## Boron-doped crystals: distance to the site's neighbours, substitution energy, change in volume per atom and maximum atomic spin moment

This entry collects distance to the site's neighbours, substitution energy, change in volume per atom and maximum atomic spin moment of 8 boron-doped crystals. We calculated everything with PBE, using the unnamed code.

```
crystal,crystal structure,defect,mean distance to neighbours (Å),substitution energy (eV),change in volume (%),max. spin moment of an atom (μB)
TaCrMoC3,P3m1,"B-doped, +1% biaxial strain in the (0001) plane, cell of 24 atoms",2.232,-0.384,-0.123,1.11
Mg2SiSnO6,R3,"B-doped, cell of 40 atoms",2.221,3.852,1.428,0.21
VSi3C4,P3m1,"B-doped, cell of 32 atoms",1.937,1.654,1.365,0.46
Si5GeN8,I-4,"B-doped, cell of 56 atoms",1.645,2.889,-1.191,0.06
MgHfSi2O7,C2,"B-doped, cell of 33 atoms",1.488,3.920,-1.869,0.38
Si2GeO6,C2,"B-doped, cell of 36 atoms",1.476,4.116,-3.320,0.18
SiO2,P1,"B-doped, cell of 24 atoms",1.475,3.995,-6.059,0.26
Na2CO3,C2/m,"B-doped, cell of 48 atoms",1.368,-0.579,0.546,0.19
```

B-doped Si2GeO6 comes out with the highest substitution energy, 4.116 eV. The lowest substitution energy belongs to B-doped Na2CO3, at -0.579 eV. On the whole, crystals with a higher substitution energy have a smaller change in volume per atom, though not every pair follows this. B-doped Mg2SiSnO6 and B-doped TaCrMoC3 don't fit this. The substitution energy of B-doped Mg2SiSnO6 is higher (3.852 eV vs. -0.384 eV), but its change in volume per atom of 1.428 % is larger than the -0.123 % of B-doped TaCrMoC3. Among the crystals, 3 contain carbon. Their mean substitution energy is 0.230 eV, against 3.754 eV for the remaining ones. A close match in substitution energy doesn't mean a close change in volume per atom. Compare B-doped Mg2SiSnO6 (3.852 eV, 1.428 %) with B-doped MgHfSi2O7 (3.920 eV, -1.869 %). We treat the defects as neutral and give their energies for exchange of atoms with the pure elements.